# Distance to the site's neighbours and change in volume per atom for a set of point defects in crystals that contain silicon

Below are the distance to the site's neighbours and change in volume per atom of 9 point defects in crystals that contain silicon. The values come from GFN1-xTB calculations done in tblite 0.8.0, not from measurement.

```
crystal  crystal structure                                                               defect  mean distance to neighbours (Å)  change in volume (%)
Si5Sn                 P3m1                                           In-doped, cell of 24 atoms                           2.6537                 −0.69
SiSn                   R3m                                                               20% Bi                           2.8152                  1.87
Si5Ge3                P3m1                                           Al-doped, cell of 32 atoms                           2.4833                  0.63
SiGe4Sn               P3m1                                           As-doped, cell of 24 atoms                           2.5959                 −0.59
Si3Ge2                C2/m                                                              8.33% B                           2.1478                 −4.72
SiGe2                 C2/m  Ga-doped, +0.5% biaxial strain in the (001) plane, cell of 36 atoms                           2.5150                  0.37
SiGe2Sn                R3m   Al-doped, +3% biaxial strain in the (0001) plane, cell of 28 atoms                           2.4976                 −0.35
SiC                   Imm2                                           Ga-doped, cell of 30 atoms                           2.2018                  0.98
SiGe                  R-3m                       25% Al, −1% biaxial strain in the (0001) plane                           2.5296                  3.74
```

No clear tendency links the distance to the site's neighbours to the change in volume per atom in this table. SiGe with 25% Al has the largest change in volume per atom in the table, 3.74 %, and Si3Ge2 with 8.33% B the smallest, −4.72 %.